Crystals that contain antimony: elastic constant C11, Young's modulus and formation energy

The following table gives elastic constant C11, Young's modulus and formation energy for 9 crystals that contain antimony. Each value is a calculated one. The method is PET-MAD-S 1.6, and the program is UPET 0.3.1. The calculations say nothing about whether these crystals can be made. Some of them exist only on paper.

\begin{tabular}{lrrr}
\hline
crystal & C11 (GPa) & Young's modulus (GPa) & formation energy (eV/atom) \\
\hline
Ga2BSb3 (P3m1) & 111.12 & 94 & 0.0828 \\
Al2Ga2SbAs3 (R3m) & 116.72 & 92 & -0.4472 \\
Ca3Ag3SbP2 (P-6) & 108.11 & 92 & -0.8239 \\
Al3SbPN (P3m1) & 98.73 & 72 & -0.3820 \\
Al7Sb6As (R3m) & 94.94 & 72 & -0.2942 \\
Al3Ga4InSb8 (R3m) & 87.88 & 66 & -0.2387 \\
AlIn2Sb3 (P-3m1) & 86.97 & 64 & -0.0190 \\
InAlSb2 (P-4m2) & 81.46 & 58 & -0.2391 \\
Sn2SbI (P4/mmm) & 51.13 & 27 & 0.0056 \\
\hline
\end{tabular}

The lowest elastic constant C11 belongs to Sn2SbI (51.13 GPa). The highest belongs to Al2Ga2SbAs3 (116.72 GPa). In most cases, a higher elastic constant C11 comes with a higher Young's modulus. Al2Ga2SbAs3 and Ga2BSb3 go against this trend. Al2Ga2SbAs3 has the higher elastic constant C11 of the two, 116.72 GPa against 111.12 GPa. Yet its Young's modulus is lower: 92 GPa against 94 GPa. A mean elastic constant C11 of 105.24 GPa holds for the 3 crystals that contain gallium. The other crystals have a mean elastic constant C11 of 86.89 GPa.